What you see in the table are the minimum direct gaps of 8 crystals that contain copper, calculated with r2SCAN using the unnamed code. One thing to keep in mind is that the structures were relaxed with PBEsol before these calculations were done. The mean atomic mass is just the formula's atomic masses averaged, so it is not an output of the calculations.

| crystal | structure | minimum direct gap (eV) | mean atomic mass (u) |
|---|---|---|---|
| NaCuH2O2 | C2 | 2.72 | 20.09 |
| NbCu3S4 | P-43m | 2.27 | 51.47 |
| Na2Cu2TeO6 | C2/m | 1.75 | 36.06 |
| KY2CuS4 | Cmcm | 1.25 | 51.09 |
| Cu4SnP10 | R3m | 0.90 | 45.51 |
| Cu2O | Pn-3m | 0.83 | 47.70 |
| Na2LiCuSe2 | P-6m2 | 0.79 | 45.73 |
| ZnCu2O4 | I4_1/a | 0.60 | 36.64 |

Knowing the mean atomic mass of a crystal here doesn't let you guess its minimum direct gap. There is no clear pattern between them.